Crystals that contain potassium and their calculated band gap, maximum zone-centre phonon frequency without LO shift and volume per atom

The band gap, maximum zone-centre phonon frequency without LO shift and volume per atom given below for 6 crystals that contain potassium come from calculations with AM05 in VASP. The column of mean atomic masses is derived from the formulas, not from the calculations.

```
crystal         structure  band gap (eV)  max. phonon at Γ, no LO shift (cm⁻¹)  volume per atom (Å³)  mean atomic mass (u)
KCl             rock salt            5.2                                 123.0                  32.0                 37.27
KCdSb              P4/nmm            0.0                                 142.3                  31.7                 91.09
KAg2Sb            Heusler            0.0                                 181.7                  22.8                 94.15
KLi2Sb            Heusler            1.4                                 246.2                  23.0                 43.68
KZnF3    cubic perovskite            3.7                                 402.5                  13.6                 32.29
K2MgH4             I4/mmm            3.4                                1154.1                  15.7                 15.22
```

As a rule, though not in every case, the crystals with a larger band gap are those with a lower mean atomic mass. KCl and K2MgH4 go against this tendency: with a band gap of 5.2 eV, KCl exceeds K2MgH4 (3.4 eV) in this respect, yet its mean atomic mass, 37.27 u, is higher than that of K2MgH4, 15.22 u. Averaged over the 3 crystals that contain antimony, the band gap is 0.5 eV, whereas the remaining crystals average 4.1 eV.